# Formation energy, band gap and mean nearest-neighbour distance across crystals that contain nitrogen

The table lists the formation energy, band gap and mean nearest-neighbour distance of 8 crystals that contain nitrogen, calculated with PBEsol in ABINIT 10.8.3.

```
crystal           formation energy (eV/atom)  band gap (eV)  mean nearest-neighbour distance (Å)
ScAlN2 (Pmn2_1)                      −1.6290            1.2                                 1.97
Si3N4 (I-43d)                        −1.1847            4.0                                 1.75
Sc3AlInN5 (Imm2)                     −1.4299            1.0                                 2.16
ScBN2 (P-6m2)                        −0.2673            0.0                                 1.91
ScCuNF (P3m1)                        −1.4514            0.8                                 1.93
ZrHfN2 (P-6m2)                       −1.9230            0.0                                 2.26
Zr2CN (P-3m1)                        −1.4725            0.0                                 2.29
AlCuNF (P3m1)                        −1.3118            0.8                                 1.84
```

As the formation energy rises, the mean nearest-neighbour distance mostly drops, though not in every case. Despite a formation energy of −1.4299 eV/atom, higher than the −1.6290 eV/atom of ScAlN2, Sc3AlInN5 has a mean nearest-neighbour distance of 2.16 Å, which is larger than the 1.97 Å of ScAlN2. In this set, the mean nearest-neighbour distance is largest for Zr2CN (2.29 Å) and smallest for Si3N4 (1.75 Å).

Compared with measurement, band gaps from PBEsol are usually too small.